Listed below are 8 crystals of four elements with their maximum zone-centre phonon frequency without LO shift, band gap and volume per atom. The values were calculated in Quantum ESPRESSO at the PBEsol level.

```json
[
  {"crystal": "MgAg2C2O6", "structure": "R-3", "max. phonon at Γ, no LO shift (cm⁻¹)": 1386.7, "band gap (eV)": 1.31, "volume per atom (Å³)": 10.93},
  {"crystal": "Li6AsClO5", "structure": "F-43m", "max. phonon at Γ, no LO shift (cm⁻¹)": 812.8, "band gap (eV)": 3.80, "volume per atom (Å³)": 11.37},
  {"crystal": "MgZnSn2O6", "structure": "R3", "max. phonon at Γ, no LO shift (cm⁻¹)": 612.2, "band gap (eV)": 1.97, "volume per atom (Å³)": 11.40},
  {"crystal": "ZrHfCN", "structure": "P3m1", "max. phonon at Γ, no LO shift (cm⁻¹)": 701.6, "band gap (eV)": 0.00, "volume per atom (Å³)": 12.07},
  {"crystal": "Na2LiScF6", "structure": "Fm-3m", "max. phonon at Γ, no LO shift (cm⁻¹)": 560.6, "band gap (eV)": 6.21, "volume per atom (Å³)": 12.31},
  {"crystal": "K2NaAlF6", "structure": "Fm-3m", "max. phonon at Γ, no LO shift (cm⁻¹)": 582.7, "band gap (eV)": 7.00, "volume per atom (Å³)": 13.42},
  {"crystal": "AlCdAsSe", "structure": "R3m", "max. phonon at Γ, no LO shift (cm⁻¹)": 339.4, "band gap (eV)": 0.99, "volume per atom (Å³)": 25.18},
  {"crystal": "AlInSbP", "structure": "P-4m2", "max. phonon at Γ, no LO shift (cm⁻¹)": 372.2, "band gap (eV)": 0.15, "volume per atom (Å³)": 26.91}
]
```

Crystals with a larger volume per atom mostly had a lower maximum zone-centre phonon frequency without LO shift. One counterexample was ZrHfCN, whose volume per atom of 12.07 Å³ was larger than that of MgZnSn2O6, at 11.40 Å³. Its maximum zone-centre phonon frequency without LO shift, 701.6 cm⁻¹, was nevertheless higher than the 612.2 cm⁻¹ found for MgZnSn2O6. Of the crystals in the table, AlInSbP had the largest volume per atom, at 26.91 Å³, and MgAg2C2O6 the smallest, at 10.93 Å³. With PBEsol, calculated band gaps usually come out smaller than measured values. Some of these crystals exist only on paper, and calculations of this kind could not show whether all of them can be made.